For 6 crystals of space group P3m1 that contain oxygen, the table gives the volume per atom, lattice parameter c and band gap. The calculations used HSE06 as implemented in the unnamed code. The column for mean atomic mass is derived from the formula alone.

| crystal | volume per atom (Å³) | c (Å) | mean atomic mass (u) | band gap (eV) |
|---|---|---|---|---|
| Rb2KNb3O9 | 13.44 | 7.0713 | 42.2 | 4.13 |
| Rb2KTaNb2O9 | 13.30 | 7.0414 | 48.1 | 4.02 |
| RbK2Nb3O9 | 13.20 | 7.0253 | 39.1 | 4.02 |
| Rb2KTa2NbO9 | 13.17 | 7.0081 | 53.9 | 3.95 |
| Rb2KTa3O9 | 13.04 | 6.9775 | 59.8 | 3.85 |
| Zn8SO7 | 12.77 | 5.3500 | 41.7 | 2.24 |

The largest lattice parameter c in the table is that of Rb2KNb3O9, 7.0713 Å. The smallest is that of Zn8SO7, 5.3500 Å. Sorted by lattice parameter c, the crystals fall in exactly the same order as sorted by volume per atom.